Table of formation energy, mean nearest-neighbour distance and band gap for crystals that contain oxygen

This table holds calculated formation energy, mean nearest-neighbour distance and band gap for 11 crystals that contain oxygen. I ran the calculations in SIESTA at the PBEsol level.

| crystal | formation energy (eV/atom) | mean nearest-neighbour distance (Å) | band gap (eV) |
|---|---|---|---|
| Ba2LaTaO6 (R-3) | -3.3102 | 2.176 | 3.6 |
| BaBe3O4 (P-62c) | -2.8818 | 1.729 | 4.4 |
| TiNbO4 (Pmma) | -2.8097 | 1.893 | 0.0 |
| HfV3O8 (P2/m) | -2.7629 | 1.917 | 0.0 |
| KNaNb2O6 (P4/mmm) | -2.6721 | 2.149 | 1.4 |
| HfW3O8 (P1) | -2.2108 | 2.029 | 0.0 |
| Ba2ScCu3O7 (Pmmm) | -1.9426 | 2.057 | 0.0 |
| K2NbAuO4 (P-6m2) | -1.6106 | 2.121 | 0.0 |
| CaSnSO2 (P4/mmm) | -1.5757 | 2.301 | 0.0 |
| Pb4Sb2O (I4/mmm) | -0.2559 | 2.733 | 0.0 |
| Ag3IO (Pm-3m) | -0.1549 | 2.471 | 0.0 |

Where the mean nearest-neighbour distance is larger, the formation energy tends to be higher too. I note Ba2LaTaO6 and HfW3O8 as one departure from the rule. The mean nearest-neighbour distance of Ba2LaTaO6 (2.176 Å) is larger than that of HfW3O8 (2.029 Å), and still its formation energy, -3.3102 eV/atom, is lower than -2.2108 eV/atom. I split the table into the 3 crystals that contain barium and the others. The mean formation energy is -2.7115 eV/atom for the first group and -1.7566 eV/atom for the second. The formation energy ranges from -3.3102 eV/atom for Ba2LaTaO6 to -0.1549 eV/atom for Ag3IO.